The table lists the volume per atom, density of states near the Fermi level, density and Drude plasma energy of 14 crystals of two elements, calculated with rev-vdW-DF2 in VASP 6.6.1.

| crystal | volume per atom (Å³) | DOS within 0.2 eV of the Fermi level (states/eV per atom) | density (g/cm³) | Drude plasma energy (eV) |
|---|---|---|---|---|
| TiC (rock salt) | 10.069 | 0.150 | 4.938 | 3.528 |
| AlCo (CsCl type) | 11.400 | 0.418 | 6.257 | 4.027 |
| ZrN (rock salt) | 12.002 | 0.339 | 7.280 | 8.742 |
| ZrC (rock salt) | 12.943 | 0.152 | 6.622 | 3.159 |
| IrRu2 (CdI2 type) | 13.826 | 0.950 | 15.788 | 9.136 |
| TaP (WC type) | 15.796 | 0.146 | 11.139 | 2.071 |
| FeSe (rock salt) | 16.365 | 1.923 | 6.840 | 6.283 |
| InRh (CsCl type) | 16.623 | 0.577 | 10.875 | 4.893 |
| Al2Pt (antifluorite) | 17.326 | 0.395 | 7.956 | 7.925 |
| TaAs (WC type) | 17.429 | 0.145 | 12.189 | 1.805 |
| FeSe (zinc blende) | 18.074 | 0.871 | 6.193 | 4.904 |
| RhTe2 (CdI2 type) | 24.148 | 0.553 | 8.209 | 5.328 |
| LaS (rock salt) | 25.018 | 0.581 | 5.674 | 5.728 |
| PtTe2 (CdI2 type) | 25.090 | 0.429 | 9.934 | 4.576 |

Highest value of Drude plasma energy: IrRu2, 9.136 eV. Lowest value: TaAs, 1.805 eV. A higher density of states near the Fermi level generally goes with a higher Drude plasma energy. Compare InRh with ZrN: the density of states near the Fermi level is 0.577 states/eV per atom and 0.339 states/eV per atom, so InRh has the higher density of states near the Fermi level. The Drude plasma energy of InRh (4.893 eV) is nevertheless lower than that of ZrN (8.742 eV).